# Volume per atom and density of crystals of space group P-6m2 that contain germanium

For 9 crystals of space group P-6m2 that contain germanium, the volume per atom and density were calculated with SevenNet-0, using SevenNet 0.13.0. The values are given in the table below. The values of the mean atomic mass follow directly from the chemical formula and are not calculated results.

| crystal | mean atomic mass (u) | volume per atom (Å³) | density (g/cm³) |
|---|---|---|---|
| KSrGeO3F | 38 | 20.02 | 3.156 |
| Co4GeP | 57 | 11.07 | 8.484 |
| V6GePb | 73 | 15.00 | 8.101 |
| TiGeO4 | 31 | 23.09 | 2.212 |
| Co8SiGe3 | 60 | 11.42 | 8.691 |
| Zr4ZnGeC2 | 66 | 17.10 | 6.396 |
| HfGeO4 | 53 | 25.64 | 3.402 |
| Co3Ge2 | 64 | 13.03 | 8.211 |
| Rh6GePb | 112 | 15.40 | 12.096 |

Crystals with a higher density mostly have a smaller volume per atom. This does not hold for Rh6GePb and Co4GeP. The density of Rh6GePb is higher (12.096 g/cm³ against 8.484 g/cm³), but its volume per atom is larger (15.40 Å³ against 11.07 Å³). The higher density of Rh6GePb compared with Co4GeP results from the mean atomic mass alone: 112 u for Rh6GePb against 57 u for Co4GeP. The volume per atom of Rh6GePb is in fact larger, but density is mass per volume, and the difference in mass is the greater effect. In this set, the density is highest for Rh6GePb and lowest for TiGeO4, with values of 12.096 g/cm³ and 2.212 g/cm³. A mean density of 2.923 g/cm³ is found for the 3 crystals that contain oxygen, compared with 8.663 g/cm³ for the rest.